# Calculation results for aluminium-doped crystals, distance to the site's neighbours and maximum atomic spin moment

Below are 7 aluminium-doped crystals. For each, the distance to the site's neighbours and maximum atomic spin moment were calculated. The calculations used rev-vdW-DF2 in VASP 6.6.1.

```
crystal	crystal structure	defect	mean distance to neighbours (Å)	max. spin moment of an atom (μB)
TiPtTe2Se2	P-3m1	Al-doped, cell of 24 atoms	2.718	0.00
MgSnO3	R3m	Al-doped, +2% biaxial strain in the (0001) plane, cell of 35 atoms	2.044	0.16
TiMoTe2S2	P-6m2	Al-doped, cell of 24 atoms	2.825	0.16
SnCl2	Pnma	Al-doped, cell of 24 atoms	2.801	0.20
VMoS4	P-6m2	Al-doped, cell of 24 atoms	2.408	0.76
VSnSe2S2	P-3m1	Al-doped, cell of 24 atoms	2.433	0.98
FeI2	CdI2 type	Al-doped, cell of 24 atoms	2.783	3.33
```

Al-doped FeI2 has the largest maximum atomic spin moment in the table, at 3.33 μB. Al-doped TiPtTe2Se2 has the smallest, at 0.00 μB. Here the distance to the site's neighbours does not follow the maximum atomic spin moment in any clear pattern.